Results for crystals of two elements: Fermi velocity and density of states near the Fermi level

This entry gives the calculated Fermi velocity and density of states near the Fermi level for 13 crystals of two elements, obtained with revPBE in GPAW 26.7.0. A separate method, PBEsol, supplies the relaxed crystal structures used here.

```
crystal           mean Fermi velocity (×10⁵ m/s)  DOS within 0.2 eV of the Fermi level (states/eV per atom)
RbO2 (I4/mmm)                               1.03                                                        1.9
TiNi (WC type)                              2.17                                                        1.4
RbS2 (I4/mmm)                               2.44                                                        1.1
RbSe2 (I4/mmm)                              2.81                                                        1.0
Co3Pd (P-6m2)                               3.03                                                        1.0
FeO (P4_2/mmc)                              1.67                                                        0.9
AgW3 (Cmmm)                                 5.38                                                        0.6
Al3Co (P-6m2)                               3.96                                                        0.6
AuSn2 (fluorite)                            9.93                                                        0.5
MnPd (P4/mmm)                               5.70                                                        0.4
TiH2 (I4/mmm)                               2.55                                                        0.4
PtSn (NiAs type)                           10.01                                                        0.4
NbN (NiAs type)                             4.70                                                        0.2
```

As a rule, the density of states near the Fermi level is lower where the Fermi velocity is higher, with some exceptions. Compared with TiH2, AgW3 has a higher Fermi velocity (5.38 ×10⁵ m/s against 2.55 ×10⁵ m/s) and still a density of states near the Fermi level that is higher (0.6 states/eV per atom against 0.4 states/eV per atom).

No crystal here exceeds RbO2 in density of states near the Fermi level (1.9 states/eV per atom), and none falls below NbN (0.2 states/eV per atom). In the series RbO2 1.9 states/eV per atom, RbS2 1.1 states/eV per atom, RbSe2 1.0 states/eV per atom, one element moves down its group of the periodic table, and the density of states near the Fermi level falls at each step.